## Minimum direct gap and ionisation energy for a set of films that contain zinc

The following table summarises the minimum direct gap and ionisation energy of 12 films that contain zinc, each calculated with PBE as implemented in Quantum ESPRESSO.

| crystal | crystal structure | film | minimum direct gap (eV) | ionisation energy (eV) |
|---|---|---|---|---|
| TiZnO3(0001) | R-3 | 4.7 Å | 3.2 | 6.05 |
| ZnBeSe2(110) | I-42d | 3.9 Å | 3.1 | 6.14 |
| MgZn4SeS4(11-20) | R3m | 7.8 Å | 2.6 | 6.17 |
| ZnS(110) | zinc blende | 7.7 Å | 2.4 | 6.11 |
| MgZnCdTe3(11-20) | P3m1 | 4.5 Å | 2.3 | 5.58 |
| Zn3SO2(100) | Imm2 | 5.2 Å | 2.0 | 6.00 |
| ScZnInO4(11-20) | R3m | 8.6 Å | 1.8 | 5.39 |
| Zn4CdSe5(100) | I-4m2 | 8.2 Å | 1.6 | 5.65 |
| ZnSe(10-10) | wurtzite | 14.0 Å | 1.5 | 5.67 |
| Mg2ZnHgTe4(11-20) | R3m | 11.4 Å | 1.4 | 5.31 |
| MgZnO2(10-10) | R-3m | 4.4 Å | 0.9 | 4.16 |
| ZnSnN2(11-20) | R3m | 8.5 Å | 0.2 | 5.13 |

In most cases, a higher ionisation energy goes together with a larger minimum direct gap. The trend does not hold for MgZn4SeS4(11-20) and TiZnO3(0001). Although MgZn4SeS4(11-20) has the higher ionisation energy of the two (6.17 eV against 6.05 eV), its minimum direct gap is smaller than that of TiZnO3(0001) (2.6 eV against 3.2 eV). The largest minimum direct gap in the table belongs to TiZnO3(0001), with 3.2 eV, and the smallest minimum direct gap to ZnSnN2(11-20), with 0.2 eV.